**Electron affinity and ionisation energy of sheets that contain selenium**

Here are 9 sheets that contain selenium with their electron affinity and ionisation energy. The values were calculated with rev-vdW-DF2, using CP2K. The crystal structures themselves had been relaxed beforehand with a different method, PBE+D3(BJ).

| crystal | form | electron affinity (eV) | ionisation energy (eV) |
|---|---|---|---|
| ZrHfTiSe6 | single layer | 5.45 | 5.495 |
| Zr3HfSe8 | 3 layers | 5.44 | 5.696 |
| ZrHf2Se4S2 | 2 layers | 5.37 | 5.847 |
| ZrHf2Se6 | 2 layers | 5.33 | 5.698 |
| PtSnSe2S2 | 2 layers | 4.95 | 5.468 |
| PtSnSe4 | 2 layers | 4.82 | 5.482 |
| Pt2SnSe6 | 2 layers | 4.70 | 5.469 |
| As2Se3 | 2 layers | 4.52 | 5.301 |
| Bi5SbTe8Se | 2 layers | 4.50 | 4.959 |

As a rough guide, the crystals whose ionisation energy is higher are mostly also the ones whose electron affinity is larger. Compare ZrHf2Se4S2 with ZrHfTiSe6: the ionisation energy is 5.847 eV for ZrHf2Se4S2 and 5.495 eV for ZrHfTiSe6, so ZrHf2Se4S2 has the higher ionisation energy. Even so, its electron affinity of 5.37 eV is smaller than the 5.45 eV of ZrHfTiSe6. ZrHfTiSe6 has the largest electron affinity in the table, at 5.45 eV. The smallest electron affinity belongs to Bi5SbTe8Se, at 4.50 eV. The 4 crystals that contain zirconium have a mean electron affinity of 5.40 eV, the others one of 4.70 eV.